**Computed elastic constant C13 and lattice parameter a across crystals of the WC type**

For 9 crystals of the WC type, the elastic constant C13 and lattice parameter a shown below come from calculations with PBE, run in GPAW.

| crystal | C13 (GPa) | a (Å) |
|---|---|---|
| YTe | 42.7 | 4.10 |
| CdAg | 57.6 | 3.07 |
| CoRh | 121.1 | 2.66 |
| MoP | 151.4 | 3.24 |
| WP | 174.4 | 3.25 |
| CdAu | 88.9 | 3.15 |
| InCd | 30.9 | 3.26 |
| HfS | 110.8 | 3.40 |
| ZnCd | 44.5 | 2.90 |

Looking at lattice parameter a alone, YTe leads with 4.10 Å, and CoRh trails with 2.66 Å. Set side by side, the lattice parameters a and elastic constants C13 in the table do not follow each other in any obvious way. Although WP and InCd share nearly the same lattice parameter a (3.25 Å and 3.26 Å), they differ clearly in elastic constant C13, with 174.4 GPa and 30.9 GPa.